**Comparing maximum shift of a host atom, outward shift of the neighbours and gap between filled and empty levels among point defects in crystals that contain oxygen**

Using VASP with PBEsol, the maximum shift of a host atom, outward shift of the neighbours and gap between filled and empty levels were calculated for 12 point defects in crystals that contain oxygen, and the results are gathered in the table.

\begin{tabular}{lrrrrr}
\hline
crystal & crystal structure & defect & max. shift of a host atom (Å) & mean outward shift of neighbours (Å) & gap between filled and empty levels (eV) \\
\hline
Mg2P2O7 & C2/m & O vacancy (site 2 of 3), cell of 32 atoms & 0.430 & -0.4 & 5.094 \\
MgZnCd2O4 & Pm & Zn-on-Cd antisite (site 1 of 2), cell of 32 atoms & 0.215 & -0.2 & 0.516 \\
ScAl2InO6 & R3 & Al-on-In antisite, cell of 40 atoms & 0.222 & -0.2 & 3.702 \\
MgVCrO4 & Imma & Cr-on-V antisite, cell of 28 atoms & 0.034 & 0.0 & 0.000 \\
WMoO6 & P4mm & Mo-on-W antisite, cell of 32 atoms & 0.016 & 0.0 & 0.069 \\
Mg3Zn2O5 & R-3m & Zn-on-Mg antisite (site 1 of 2), cell of 40 atoms & 0.027 & 0.0 & 2.359 \\
Ba2HfTiO6 & Fm-3m & Ba vacancy, cell of 29 atoms & 0.087 & 0.0 & 0.000 \\
KNbO3 & Amm2 & O vacancy (site 2 of 2), −1\% biaxial strain in the (100) plane, cell of 29 atoms & 0.137 & 0.1 & 0.000 \\
Mg5CdO6 & C2/m & Mg vacancy (site 2 of 3), cell of 23 atoms & 0.162 & 0.1 & 0.000 \\
LuAlO3 & R3c & Lu vacancy, cell of 39 atoms & 0.293 & 0.2 & 0.000 \\
MgZnGeO4 & Imma & Ge vacancy, cell of 27 atoms & 0.308 & 0.3 & 0.000 \\
CoCO3 & R-3c & C vacancy, cell of 29 atoms & 0.410 & 0.4 & 0.000 \\
\hline
\end{tabular}

Within this table, the maximum shift of a host atom and the outward shift of the neighbours show no clear relation to each other.